For 14 crystals of the Cu3Au type that contain germanium, the lattice parameter a and density given in the table were obtained from PBE calculations performed with VASP 6.6.1. The mean atomic mass is not a calculated result but follows directly from the chemical formula.

```
crystal,a (Å),mean atomic mass (u),density (g/cm³)
VGe3,4.069,67.21,6.63
Sc3Ge,4.356,51.87,4.17
CsGe3,4.795,87.70,5.28
SiGe3,4.230,61.49,5.39
PdGe3,4.138,81.08,7.60
Ca3Ge,4.875,48.22,2.76
Ni3Ge,3.580,62.18,9.00
Os3Ge,3.881,160.83,18.28
TaGe3,4.127,99.71,9.42
HfGe3,4.188,99.09,8.96
HgGe3,4.385,104.62,8.24
NiGe3,4.040,69.15,6.97
CdGe3,4.353,82.57,6.65
Y3Ge,4.701,84.84,5.42
```

The lattice parameter a ranges from 3.580 Å for Ni3Ge to 4.875 Å for Ca3Ge. The lattice parameter a tends to decrease as the density increases, so that crystals whose density is higher mostly show a smaller lattice parameter a. This trend does not hold for every pair, however. Of HgGe3 and VGe3, HgGe3 has the higher density (8.24 g/cm³ against 6.63 g/cm³), yet its lattice parameter a (4.385 Å) is larger than that of VGe3 (4.069 Å). An additional exception appears for HfGe3 and NiGe3, where the higher density belongs to HfGe3 (8.96 g/cm³, as opposed to 6.97 g/cm³) even though the lattice parameter a of HfGe3 is larger (4.188 Å compared with 4.040 Å).